### A table of point defects in crystals that contain sulfur and their maximum gap near the Fermi level, change in volume per atom and distance to the site's neighbours

For a first look at point defects in crystals that contain sulfur, the table shows the maximum gap near the Fermi level, change in volume per atom and distance to the site's neighbours of 8 of them, as calculated with PBEsol in VASP 6.6.1.

```
crystal   crystal structure                                             defect  max. gap near the Fermi level (eV)  change in volume (%)  mean distance to neighbours (Å)
Zn2SeS                  R3m                         In-doped, cell of 28 atoms                                0.95                   3.1                            2.659
Zn5Cd3S8               P3m1                         Al-doped, cell of 48 atoms                                0.93                   0.9                            2.308
ZnS             zinc blende                                              25% P                                1.88                   0.5                            2.305
CdS                wurtzite                         Al-doped, cell of 36 atoms                                1.10                  -0.4                            2.299
BaAg2S2               P-3m1                                            16.7% K                                0.85                  -0.6                            3.123
Ag3SBr                   R3                                           14.3% Se                                0.51                  -0.8                            2.758
MgPbSeS                 R3m                                             25% Cl                                0.20                  -0.9                            2.930
NaS                    Cmcm  25% Ca, +1.5% biaxial strain in the (11-20) plane                                0.55                  -3.0                            2.894
```

The distance to the site's neighbours runs from 2.299 Å for Al-doped CdS up to 3.123 Å for BaAg2S2 with 16.7% K. There is a tendency here: a larger maximum gap near the Fermi level usually goes along with a smaller distance to the site's neighbours. BaAg2S2 with 16.7% K and Ag3SBr with 14.3% Se go against this. With 0.85 eV, BaAg2S2 with 16.7% K has the larger maximum gap near the Fermi level (for Ag3SBr with 14.3% Se it is 0.51 eV), but the distance to the site's neighbours of BaAg2S2 with 16.7% K, 3.123 Å, is larger than that of Ag3SBr with 14.3% Se, 2.758 Å. Averaged over the 3 crystals that contain zinc, the distance to the site's neighbours is 2.424 Å. Over all the others, it is 2.801 Å.